# Density of states near the Fermi level and volume per atom of crystals of space group I4/mmm

Calculated values of density of states near the Fermi level and volume per atom are given for 7 crystals of space group I4/mmm. The calculations used r2SCAN+rVV10 in the unnamed code.

```
crystal,DOS within 0.2 eV of the Fermi level (states/eV per atom),volume per atom (Å³)
CuPt3,1.182,14.283
Ni8W,1.168,10.822
V7Ir,0.871,13.104
ThRh2Si2,0.486,16.912
YRh2Ge2,0.446,17.223
Ti2Se2C,0.389,19.442
Hf2CS2,0.080,20.384
```

The volume per atom and the density of states near the Fermi level broadly run in opposite directions: crystals with a larger volume per atom generally have a lower density of states near the Fermi level. Compare CuPt3 with Ni8W: the volume per atom is 14.283 Å³ against 10.822 Å³, so larger for CuPt3, while the density of states near the Fermi level of CuPt3 is higher, 1.182 states/eV per atom against 1.168 states/eV per atom.